Point defects in crystals that contain niobium: density of states near the Fermi level and change in volume per atom

The table lists density of states near the Fermi level and change in volume per atom for 9 point defects in crystals that contain niobium. All values were calculated with r2SCAN+D3(BJ)-ATM in the unnamed plane-wave code.

| crystal | crystal structure | defect | DOS within 0.4 eV of the Fermi level (states/eV per atom) | change in volume (%) |
|---|---|---|---|---|
| NbMoSe2S2 | P-6m2 | 12.5% Bi | 0.489 | 2.32 |
| NbRu3 | Cu3Au type | 25% Zr | 1.057 | 1.46 |
| Nb2CN | P-6m2 | Cl-doped, cell of 48 atoms | 0.428 | 1.45 |
| NbS2 | CdI2 type | 5.56% Se | 0.477 | 0.98 |
| NbMoN2 | Pmm2 | 25% C | 0.232 | 0.93 |
| Nb4P3C | P3m1 | 5.56% S | 0.447 | 0.26 |
| HfNbCN | R3m | 7.69% Zr | 0.306 | 0.13 |
| NbC | rock salt | N-doped, cell of 54 atoms | 0.350 | -0.12 |
| Nb3S4 | P6_3/m | N-doped, cell of 28 atoms | 0.398 | -2.70 |

NbRu3 with 25% Zr has the highest density of states near the Fermi level in the table, 1.057 states/eV per atom. NbMoN2 with 25% C has the lowest, 0.232 states/eV per atom. Change in volume per atom and density of states near the Fermi level tend to rise together. A larger change in volume per atom usually comes with a higher density of states near the Fermi level. Against the trend, NbMoN2 with 25% C has a larger change in volume per atom than N-doped Nb3S4, 0.93 % against -2.70 %, and a density of states near the Fermi level that is lower, 0.232 states/eV per atom against 0.398 states/eV per atom.